Effective electron mass and band gap calculated for crystals that contain aluminium

For 12 crystals that contain aluminium we have calculated the effective electron mass and band gap with mBJ, using VASP, and the results are collected in the following table. Before these calculations were made, the structures were relaxed with PBEsol, a different method. The mean atomic mass in the table is not a result of the calculations. It follows directly from the formula.

```
crystal     structure  electron mass (mₑ)  mean atomic mass (u)  band gap (eV)
Al3Ga2BAs6       P31m                0.14                 56.73          1.415
AlGaIn2N4         R3m                0.19                 47.80          1.293
TaAlO4           P2_1                2.70                 45.32          4.305
AlGaInN3         P3m1                0.23                 42.26          1.756
AlInO3             Cm                0.38                 37.96          3.859
AlGaCu2O4        P2/m                0.65                 35.97          1.765
Sc2AlInN4        R-3m                0.66                 35.97          2.340
Al3Ga2InN6         Cm                0.30                 34.94          3.573
Al2InF9        P4/mmm                0.77                 28.31          8.331
Al2BP3          I-4m2                0.40                 26.28          1.623
AlBP2            P3m1                0.32                 24.93          1.088
MgZnAl4O8       F-43m                0.43                 23.26          6.214
```

The largest effective electron mass in the table belongs to TaAlO4 (2.70 mₑ), the smallest to Al3Ga2BAs6 (0.14 mₑ). Crystals with a larger effective electron mass tend to have a larger band gap as well, though the rule is not without exceptions. One departure from the rule is found in AlGaCu2O4, whose effective electron mass of 0.65 mₑ is larger than the 0.38 mₑ of AlInO3, while its band gap of 1.765 eV is smaller than the 3.859 eV of AlInO3. It is useful to split the table. The 4 crystals that contain oxygen average 1.04 mₑ in effective electron mass, while the others average 0.38 mₑ.